Calculation results for crystals of space group R3m, volume per atom, formation energy, basal-plane lattice thermal conductivity at 300 K and density

The table lists the volume per atom, formation energy, basal-plane lattice thermal conductivity at 300 K and density of 6 crystals of space group R3m. All values were calculated with r2SCAN in VASP 6.6.1.

| crystal | volume per atom (Å³) | formation energy (eV/atom) | basal-plane lattice thermal conductivity at 300 K (W/(m K)) | density (g/cm³) |
|---|---|---|---|---|
| AlGaAsP | 21.6 | -0.5696 | 51 | 3.899 |
| Al3Ga2As3P2 | 21.8 | -0.5877 | 46 | 3.858 |
| AlInSbAs | 28.9 | -0.3531 | 22 | 4.861 |
| AlTlAsP | 25.1 | -0.2299 | 21 | 5.583 |
| MgZnSeS | 22.7 | -1.2401 | 18 | 3.675 |
| YSc2In2N5 | 12.6 | -1.2443 | 11 | 6.318 |

Crystals with a larger volume per atom mostly have a higher formation energy as well. MgZnSeS is an exception. Its volume per atom is larger than that of AlGaAsP, 22.7 Å³ against 21.6 Å³. Yet its formation energy is lower, -1.2401 eV/atom against -0.5696 eV/atom. Split the table in two. The 3 crystals that contain phosphorus average -0.4624 eV/atom in formation energy. The others average -0.9458 eV/atom. AlTlAsP has the highest formation energy in the table, at -0.2299 eV/atom. YSc2In2N5 has the lowest, at -1.2443 eV/atom.